Crystals of space group Cm and their minimum direct gaps

Calculations with revTPSS in VASP provide the minimum direct gaps of 11 crystals of space group Cm, which are given in the table below. The crystal structures had been relaxed with PBEsol before these calculations. Unlike the other columns, the mean atomic mass is not calculated but taken from the formula.

| crystal | minimum direct gap (eV) | mean atomic mass (u) |
|---|---|---|
| Ga2AsN | 0.48 | 57 |
| RbGeI2Br | 0.84 | 98 |
| Y2Sc3AlN6 | 0.94 | 35 |
| Al5SbAs4 | 1.25 | 56 |
| Al3InAs4 | 1.48 | 62 |
| Al3GaIn2N6 | 1.61 | 39 |
| Ca5CdO6 | 2.51 | 34 |
| Sc2Al3GaN6 | 3.00 | 27 |
| ScAl3Ga2N6 | 3.13 | 29 |
| Sc3AlO6 | 4.48 | 26 |
| Sc2SiGeO7 | 4.90 | 28 |

Of the crystals listed, Sc2SiGeO7 has the largest minimum direct gap, 4.90 eV, and Ga2AsN the smallest, 0.48 eV. In general, a higher mean atomic mass goes together with a smaller minimum direct gap. An exception is Al3InAs4. Its mean atomic mass of 62 u exceeds the 35 u of Y2Sc3AlN6, but its minimum direct gap, 1.48 eV, is larger than that of Y2Sc3AlN6, 0.94 eV. Separating the 3 crystals that contain oxygen from the others gives mean minimum direct gaps of 3.96 eV and 1.59 eV, respectively.